# Calculated outward shift of the neighbours and defect formation energy of point defects in crystals that contain sulfur

Below are the outward shift of the neighbours and defect formation energy of 15 point defects in crystals that contain sulfur. They were calculated, not measured. The method was PET-OMAD-S, and the program was UPET 0.3.1.

| crystal | crystal structure | defect | mean outward shift of neighbours (Å) | defect formation energy (eV) |
|---|---|---|---|---|
| ZrHf2SeS5 | – | Se-on-S antisite (site 2 of 3), sheet, cell of 36 atoms | 0.018 | 0.4 |
| CdHgSeS | R3m | Se vacancy, cell of 27 atoms | −0.379 | 1.4 |
| Zn3Cd3Se5S | P3m1 | S-on-Se antisite (site 2 of 5), cell of 36 atoms | −0.091 | −0.3 |
| LiTi2S4 | spinel | Ti-on-Li antisite, cell of 28 atoms | −0.014 | 0.9 |
| MgZnCd4S6 | P3m1 | S vacancy (site 2 of 6), cell of 35 atoms | −0.457 | 2.5 |
| ZnHgTeS | P3m1 | Hg vacancy, cell of 35 atoms | −0.145 | 1.8 |
| ZnCdSeS | Cm | Se-on-Cd antisite (site 1 of 3), cell of 36 atoms | 0.051 | 2.8 |
| Zn2CdSeS2 | Imm2 | Zn-on-Cd antisite, cell of 30 atoms | −0.150 | −0.3 |
| Ge2SnS3 | P3m1 | Ge vacancy (site 1 of 2), cell of 23 atoms | 0.094 | 0.3 |
| CdPb2SeS2 | P3m1 | Se-on-Pb antisite (next to 6 S), cell of 24 atoms | −0.078 | 1.8 |
| Zn3Hg2S5 | R3m | Hg-on-Zn antisite (site 2 of 3), cell of 30 atoms | 0.163 | 1.2 |
| HgS | wurtzite | Hg-on-S antisite, cell of 36 atoms | 0.376 | 1.8 |
| CdZnS2 | R3m | S vacancy (next to 4 Zn), cell of 31 atoms | −0.067 | 3.6 |
| NbReMoS6 | – | S vacancy (next to 2 Nb and 1 Re), sheet, cell of 26 atoms | 0.017 | 2.3 |
| Pb2SeS | R-3m | Pb-on-Se antisite, cell of 28 atoms | 0.036 | 2.5 |

No clear tendency links the defect formation energy to the outward shift of the neighbours here.

All defects are taken as neutral. Atoms are exchanged with the pure elements.